For 11 crystals that contain zinc we calculated the densities of states near the Fermi level with PBEsol in FLEUR MaX-R8.1, and the table collects the results. The mean atomic mass is just the formula's atomic masses averaged, so it is not an output of the calculations.

| crystal | structure | DOS within 0.2 eV of the Fermi level (states/eV per atom) | mean atomic mass (u) |
|---|---|---|---|
| MgZnNi | Imma | 0.437 | 49.5 |
| Zr4ZnPt | C2/m | 0.700 | 104.2 |
| LaZnNi4 | P-6m2 | 0.730 | 73.2 |
| Zr6ZnNi | Pm-3 | 1.280 | 83.9 |
| HfZn2 | cubic Laves | 1.113 | 103.1 |
| Zn3Te2S | I4/mmm | 0.255 | 80.6 |
| ZrZn4Bi2As2 | P4/mmm | 0.404 | 102.3 |
| ZnCuP | half-Heusler | 0.059 | 53.3 |
| ZnSe | NiAs type | 0.156 | 72.2 |
| YbZn2Sb2 | P-3m1 | 0.378 | 109.5 |
| ZnPt | P4/mmm | 0.220 | 130.2 |

The density of states near the Fermi level spans from 0.059 states/eV per atom for ZnCuP up to 1.280 states/eV per atom for Zr6ZnNi. Knowing the density of states near the Fermi level of a crystal here doesn't let you guess its mean atomic mass. There is no clear pattern between them. If we split the table, the 3 crystals that contain nickel average 0.816 states/eV per atom in density of states near the Fermi level, and the others average 0.411 states/eV per atom.